**Films with (100) faces and their calculated ionisation energy and band gap**

The table below lists the ionisation energy and band gap of 8 films with (100) faces. All values were calculated with r2SCAN+rVV10 in VASP 6.6.1. All structures were taken from an earlier relaxation with r2SCAN.

| crystal | crystal structure | film | ionisation energy (eV) | band gap (eV) |
|---|---|---|---|---|
| SiO2(100) | I4_1/amd | 3.5 Å | 8.43 | 5.838 |
| TiO2(100) | rutile | 9.2 Å | 8.04 | 2.786 |
| AlInAsP(100) | Pmn2_1 | 8.2 Å | 5.66 | 1.697 |
| ZrO2(100) | P4_2/nmc | 9.0 Å | 5.38 | 3.472 |
| SnPb2Se3(100) | Immm | 4.3 Å | 4.92 | 1.621 |
| ThSeO(100) | P4/nmm | 8.0 Å | 4.88 | 2.151 |
| Sn4PbSe5(100) | I4/mmm | 8.5 Å | 4.65 | 0.963 |
| SiC(100) | Pmma | 9.0 Å | 4.47 | 0.316 |

In most cases, a larger band gap goes together with a higher ionisation energy. A comparison of ZrO2(100) with TiO2(100) runs against this tendency: ZrO2(100) has a larger band gap (3.472 eV against 2.786 eV), and yet its ionisation energy, 5.38 eV, is lower than the 8.04 eV of TiO2(100).

At the two ends of the range in band gap are SiO2(100), with 5.838 eV, and SiC(100), with 0.316 eV. The 4 crystals that contain oxygen have a mean band gap of 3.562 eV, compared with 1.149 eV for the remaining crystals.